## Computed values of ionisation energy, electron affinity and band gap for films with (11-20) faces

The table below lists the ionisation energy, electron affinity and band gap of 8 films with (11-20) faces, as calculated with PBEsol in VASP.

```
crystal	crystal structure	film	ionisation energy (eV)	electron affinity (eV)	band gap (eV)
MgS(11-20)	wurtzite	14.1 Å	6.51	3.15	3.362
SnC(11-20)	wurtzite	5.3 Å, H-capped	5.00	2.07	2.926
Zn4CdTe5(11-20)	R3m	4.3 Å	5.38	3.11	2.268
SrCeO3(11-20)	P3m1	5.7 Å	4.24	2.33	1.911
MgZn3O4(11-20)	P3m1	6.5 Å	5.92	4.15	1.771
Ga5AsP4(11-20)	R3m	3.9 Å	5.50	3.79	1.706
AlIn4AsP4(11-20)	R3m	8.3 Å	5.29	4.02	1.266
LuCuIN(11-20)	P3m1	5.6 Å	3.84	2.81	1.027
```

Of the crystals listed, MgZn3O4(11-20) has the largest electron affinity (4.15 eV), while SnC(11-20) has the smallest electron affinity (2.07 eV). If the crystals are compared pairwise, the one with the higher ionisation energy mostly also has the larger electron affinity. Exceptions do occur. For MgS(11-20), an ionisation energy of 6.51 eV is found together with an electron affinity of 3.15 eV, and for AlIn4AsP4(11-20), an ionisation energy of 5.29 eV together with an electron affinity of 4.02 eV. Thus MgS(11-20) has the higher ionisation energy, but its electron affinity is smaller. With ionisation energy values of 5.38 eV and 5.29 eV, Zn4CdTe5(11-20) and AlIn4AsP4(11-20) are nearly matched, but the electron affinity of Zn4CdTe5(11-20) (3.11 eV) differs clearly from that of AlIn4AsP4(11-20) (4.02 eV).